Crystals of space group C2/c: band gaps

For 10 crystals of space group C2/c, the band gaps were calculated at the PBE level in SIESTA 5.4.2. The results are tabulated below. The crystal structures had been relaxed with PBEsol beforehand. The mean atomic mass column was taken from the formula, not from the calculations.

```
crystal	band gap (eV)	mean atomic mass (u)
AlHgW2O8	0.00	60.27
LiZn2O3	0.00	30.95
Zr3HfO8	4.07	48.35
LiTaGeO5	3.75	42.56
YTaO4	3.96	55.64
Sr2ScTaO6	3.43	49.71
LaNbO4	3.57	49.30
LiCo2O3	0.00	28.80
ZrSiGe	0.00	63.98
YNbO4	3.51	40.97
```

Averaged over the 3 crystals that contain tantalum, the band gap was 3.71 eV. For the rest it was 1.59 eV. Across these crystals, the band gap gave no useful indication of the mean atomic mass.

It was not determined here whether each crystal could actually be produced. Some existed only as calculated structures.